The table lists change in volume per atom and distance to the site's neighbours for 9 point defects in crystals that contain germanium. All values are calculated with rev-vdW-DF2 in CP2K.

| crystal | crystal structure | defect | change in volume (%) | mean distance to neighbours (Å) |
|---|---|---|---|---|
| Sc4Ge3 | I-43d | 16.7% Sn | 3.216 | 2.970 |
| NbGeC2 | P3m1 | 25% Ta | −0.294 | 2.064 |
| LaPd2Ge2 | I4/mmm | Zr-doped, cell of 25 atoms | −2.491 | 3.305 |
| Hf4Ni7Ge6 | Im-3m | 7.14% Pd | 1.039 | 2.563 |
| Ge7Sn | P3m1 | In-doped, cell of 32 atoms | −0.266 | 2.637 |
| GeSb2Te4 | R3m | Na-doped, cell of 49 atoms | 0.118 | 3.082 |
| Si8GeSn3 | P31m | 12.5% Sb | 5.432 | 2.785 |
| GeO2 | rutile | 12.5% Sb | 6.218 | 2.067 |
| Si3Ge5Sn2 | C2 | Sb-doped, cell of 30 atoms | 3.503 | 2.710 |

Distance to the site's neighbours is largest for Zr-doped LaPd2Ge2 (3.305 Å) and smallest for NbGeC2 with 25% Ta (2.064 Å). In this table, distance to the site's neighbours does not follow change in volume per atom in any clear way.